Computed band gap, lattice parameter a and density of crystals of space group I-42m that contain oxygen

The table lists 7 crystals of space group I-42m that contain oxygen with their band gap, lattice parameter a and density, calculated with HSE06 in VASP.

```
crystal  band gap (eV)   a (Å)  density (g/cm³)
ZrHf3O8            6.1  5.0414            9.548
Al4CN2O            3.0  4.3843            3.164
HfSn3O8            3.5  5.0247            8.134
Zr3HfO8            5.9  5.0661            7.236
Li3VO4             5.8  4.4246            2.671
Li3PO4             8.0  4.3237            2.505
Zr3TiO8            5.2  5.0285            5.664
```

The density and the lattice parameter a tend to rise together: a higher density usually means a larger lattice parameter a. For ZrHf3O8 and Zr3HfO8, the density is 9.548 g/cm³ and 7.236 g/cm³, and the lattice parameter a is 5.0414 Å and 5.0661 Å. Here the crystal with the higher density has the smaller lattice parameter a, against the tendency. Zr3HfO8 has the largest lattice parameter a in the table, 5.0661 Å, and Li3PO4 the smallest, 4.3237 Å. The 3 crystals that contain zirconium have a mean lattice parameter a of 5.0453 Å, the others one of 4.5393 Å.